The table below lists the density of states near the Fermi level and maximum atomic spin moment of 6 vanadium-doped crystals. All values were calculated with PBE in CP2K. Before these calculations, the crystal structures had been relaxed with PBE+D3(BJ).

```
crystal     crystal structure                     defect  DOS within 0.4 eV of the Fermi level (states/eV per atom)  max. spin moment of an atom (μB)
TaNbTe2Se2              P-6m2  V-doped, cell of 24 atoms                                                        0.7                               1.7
TaSe2                P6_3/mmc  V-doped, cell of 24 atoms                                                        0.6                               1.6
TaMoTe2S2               P-6m2  V-doped, cell of 24 atoms                                                        0.5                               1.4
TaWS4                   P-6m2  V-doped, cell of 24 atoms                                                        0.3                               1.2
NbMoS4                  P-6m2  V-doped, cell of 24 atoms                                                        0.4                               0.0
NbWS4                   P-6m2  V-doped, cell of 24 atoms                                                        0.4                               0.0
```

There is a tendency in the table: where the density of states near the Fermi level is higher, the maximum atomic spin moment is usually larger as well. It is a tendency, not a strict law, so some crystals may not follow it. One exception is given by V-doped NbMoS4 and V-doped TaWS4, with values of density of states near the Fermi level of 0.4 states/eV per atom and 0.3 states/eV per atom and values of maximum atomic spin moment of 0.0 μB and 1.2 μB. Here the crystal with the higher density of states near the Fermi level, V-doped NbMoS4, has the smaller maximum atomic spin moment. Of all the crystals in the table, V-doped TaNbTe2Se2 has the highest density of states near the Fermi level, at 0.7 states/eV per atom, and V-doped TaWS4 has the lowest density of states near the Fermi level, at 0.3 states/eV per atom.